Listed below are the volume per atom and minimum direct gap of 17 crystals that contain beryllium. The numbers come from calculations with r2SCAN as the method and GPAW as the code.

```
crystal      structure  volume per atom (Å³)  minimum direct gap (eV)
BeF2            rutile                 7.579                    10.09
BeF2            P6_222                12.444                     8.95
BeF2          fluorite                 7.748                     8.51
CsNaBeF4          P6_3                18.082                     7.15
BeSe       zinc blende                17.254                     5.00
BeSe          wurtzite                17.288                     4.58
Be4Se3S          P-43m                16.561                     3.06
ZnBeSe2           P3m1                19.903                     2.89
Be4Te3Se         P-43m                21.247                     2.36
Be5HgTe6            Cm                24.439                     2.28
CaBeSeS           P3m1                23.374                     2.27
NaBeSb        P6_3/mmc                23.073                     1.94
Y2BeP2S          P-6m2                25.044                     1.75
BePb2SeS2         P3m1                27.162                     1.50
BeAl2P2S         P-6m2                18.695                     1.35
BeHgS2             R3m                19.789                     1.23
BeHg2Te3          P3m1                31.043                     0.38
```

No crystal here exceeds BeHg2Te3 in volume per atom, which reaches 31.043 Å³, and none falls below BeF2 (rutile), which comes to 7.579 Å³. The volume per atom and the minimum direct gap move mostly in opposite directions: a larger volume per atom usually goes with a smaller minimum direct gap. The tendency does not hold for Be5HgTe6 compared with BeAl2P2S. With 24.439 Å³ its volume per atom is larger than the 18.695 Å³ of BeAl2P2S, while its minimum direct gap of 2.28 eV is larger than 1.35 eV.